**Density and volume per atom of crystals of space group Pm-3m**

This table gives calculated density and volume per atom for 6 crystals of space group Pm-3m. The method is PET-OMat-S, and the calculations were done in UPET. The mean atomic mass is taken from the formula of each crystal. It is not a result of the calculations.

```
crystal  mean atomic mass (u)  density (g/cm³)  volume per atom (Å³)
GaAl3N4                    26             4.90                   8.8
Fe3NiO4                    36             5.82                  10.3
AlIn3N4                    53             7.33                  12.1
ScRh3B                     73             8.67                  14.0
Lu3InC                    130             9.91                  21.8
Gd3InN                    120             8.54                  23.4
```

The volume per atom ranges from 8.8 Å³ for GaAl3N4 to 23.4 Å³ for Gd3InN. In most pairs of crystals, the one with the larger volume per atom also has the higher mean atomic mass.

Gd3InN and Lu3InC go against this. Although Gd3InN has the larger volume per atom of the two (23.4 Å³ and 21.8 Å³), its mean atomic mass of 120 u is lower than the 130 u of Lu3InC. The mean volume per atom is 19.1 Å³ for the 3 crystals that contain indium and 11.0 Å³ for all others.